# Point defects in crystals that contain phosphorus: calculated maximum gap near the Fermi level, distance to the site's neighbours and change in volume per atom

The table below lists the maximum gap near the Fermi level, distance to the site's neighbours and change in volume per atom of 11 point defects in crystals that contain phosphorus, as calculated with PBE in the unnamed code.

| crystal | crystal structure | defect | max. gap near the Fermi level (eV) | mean distance to neighbours (Å) | change in volume (%) |
|---|---|---|---|---|---|
| Ga2AsP | C2 | C-doped, cell of 36 atoms | 0.740 | 2.0540 | -2.755 |
| Li2PNO6 | R32 | Zn-doped, cell of 40 atoms | 2.563 | 2.1607 | -0.748 |
| AlGa2In3P6 | Cm | C-doped, cell of 36 atoms | 0.926 | 2.1733 | -2.591 |
| BP | I-4m2 | Ge-doped, +1.5% biaxial strain in the (001) plane, cell of 32 atoms | 0.793 | 2.2463 | 1.446 |
| KCrP2S7 | C2 | 14.3% As | 0.743 | 2.2919 | 1.553 |
| BiPO5 | Cc | Ge-doped, cell of 42 atoms | 1.766 | 2.3256 | -1.418 |
| Al2GaInAsP3 | Cm | Zn-doped, cell of 48 atoms | 1.162 | 2.4043 | -0.123 |
| GaP | zinc blende | 25% Mg | 1.153 | 2.4975 | 4.533 |
| Ga5In2As2P5 | R3m | S-doped, cell of 42 atoms | 0.218 | 2.5049 | 0.438 |
| GaAlP2 | P-4m2 | Cd-doped, cell of 32 atoms | 1.498 | 2.5246 | 1.270 |
| GaInAsP | I2_12_12_1 | 25% Cd | 0.227 | 2.6098 | -0.389 |

Of the crystals in the table, Zn-doped Li2PNO6 has the largest maximum gap near the Fermi level, at 2.563 eV, and S-doped Ga5In2As2P5 the smallest maximum gap near the Fermi level, at 0.218 eV. The distance to the site's neighbours gives little indication of the maximum gap near the Fermi level here, since the two do not follow each other in any clear way. The crystals S-doped Ga5In2As2P5 and Cd-doped GaAlP2 have nearly the same distance to the site's neighbours (2.5049 Å and 2.5246 Å) but clearly different values of maximum gap near the Fermi level, 0.218 eV and 1.498 eV respectively. The 4 crystals that contain arsenic have a mean maximum gap near the Fermi level of 0.587 eV, while the remaining crystals average 1.349 eV.